# Mean nearest-neighbour distance, minimum direct gap and layer spacing for a set of sheets that contain bromine

The following table covers 7 sheets that contain bromine. The mean nearest-neighbour distance, minimum direct gap and layer spacing given there were calculated in CP2K with LDA.

| crystal | form | mean nearest-neighbour distance (Å) | minimum direct gap (eV) | layer spacing (Å) |
|---|---|---|---|---|
| Ag2IBr | turned 180°, I over Br | 2.73 | 1.035 | 7.727 |
| CdBr2 | 2 layers | 2.76 | 2.961 | 6.115 |
| Ti2BrN2Cl | 2 layers | 2.15 | 0.151 | 7.832 |
| GeIBr | turned 180°, I over I | 2.85 | 2.125 | 6.396 |
| ZrAsBr | turned 180°, As over Br | 2.65 | 1.421 | 6.634 |
| ZnCdBr2Cl2 | 2 layers | 2.52 | 3.317 | 5.908 |
| ZrBrN | 3 layers | 2.32 | 1.726 | 8.483 |

There is a general tendency for the minimum direct gap to be smaller where the layer spacing is larger. This does not hold for ZrBrN and Ag2IBr. The layer spacing of ZrBrN is larger, at 8.483 Å against 7.727 Å, but its minimum direct gap is larger, at 1.726 eV against 1.035 eV. The minimum direct gap ranges from 0.151 eV for Ti2BrN2Cl to 3.317 eV for ZnCdBr2Cl2.